The table summarizes the formation energy, density and mean nearest-neighbour distance computed for 9 crystals that contain germanium, using the PBE method as implemented in GPAW. The values of the mean atomic mass are derived from the composition alone and are not results of the calculations.

| crystal | structure | formation energy (eV/atom) | mean atomic mass (u) | density (g/cm³) | mean nearest-neighbour distance (Å) |
|---|---|---|---|---|---|
| TiGeO3 | R-3 | -2.266 | 33.70 | 3.58 | 1.92 |
| Si6Ge5Sn2C3 | C2 | 0.461 | 50.32 | 4.48 | 2.15 |
| SiGe3 | P-4m2 | 0.019 | 61.49 | 4.44 | 2.45 |
| Mo10Si3Ge3 | Fmm2 | -0.271 | 78.85 | 8.85 | 2.54 |
| TiTaGe2 | Pmm2 | -0.299 | 93.52 | 9.34 | 2.74 |
| TiPd2PtGe2 | P2/m | -0.438 | 100.17 | 10.60 | 2.65 |
| HfPdGe2 | P4/mmm | -0.455 | 107.54 | 10.47 | 2.84 |
| GeSnTe2 | Fd-3m | -0.172 | 111.63 | 6.22 | 3.06 |
| Ta3Ge | Pm-3n | -0.150 | 153.87 | 14.74 | 2.66 |

As a general tendency, crystals whose mean nearest-neighbour distance is larger also have a higher mean atomic mass. An exception is provided by HfPdGe2 and Ta3Ge: HfPdGe2 has the larger mean nearest-neighbour distance (2.84 Å against 2.66 Å), yet its mean atomic mass is lower (107.54 u against 153.87 u).

With 3.06 Å, the mean nearest-neighbour distance of GeSnTe2 is the largest in the set. The smallest mean nearest-neighbour distance, 1.92 Å, is calculated for TiGeO3. Similar mean nearest-neighbour distances are obtained for TiPd2PtGe2 and Ta3Ge (2.65 Å against 2.66 Å), whereas their mean atomic masses are clearly distinct (100.17 u against 153.87 u).